Mean nearest-neighbour distance and surface energy for films that contain cobalt

We calculated the mean nearest-neighbour distance and surface energy of 9 films that contain cobalt with MACE-MPA-0, using MACE. The values are collected below.

| crystal | crystal structure | film | mean nearest-neighbour distance (Å) | surface energy (J/m²) |
|---|---|---|---|---|
| FeCoB2(010) | Pmc2_1 | 3.9 Å | 1.87 | 2.77 |
| FeCo(110) | CsCl type | 7.9 Å | 2.43 | 2.43 |
| FeCo2Si(110) | Heusler | 4.0 Å | 2.38 | 1.96 |
| Co3Pd2(110) | I4/mmm | 5.5 Å | 2.48 | 1.84 |
| Co3Si2(11-20) | P-6m2 | 7.5 Å | 2.28 | 1.80 |
| CoCu(10-10) | P-3m1 | 6.5 Å | 2.45 | 1.78 |
| ZrCoSb(110) | half-Heusler | 10.8 Å | 2.57 | 1.53 |
| Al2CoAg(110) | P4/mmm | 8.0 Å | 2.51 | 1.30 |
| Al2Co(10-10) | P-3m1 | 9.5 Å | 2.52 | 1.14 |

Crystals with a higher surface energy mostly have a smaller mean nearest-neighbour distance. The tendency does not hold for FeCo(110) and Co3Si2(11-20). With a surface energy of 2.43 J/m² against 1.80 J/m², FeCo(110) still has a mean nearest-neighbour distance of 2.43 Å, which is larger than the 2.28 Å of Co3Si2(11-20). At the two ends of the mean nearest-neighbour distance range are ZrCoSb(110), with 2.57 Å, and FeCoB2(010), with 1.87 Å.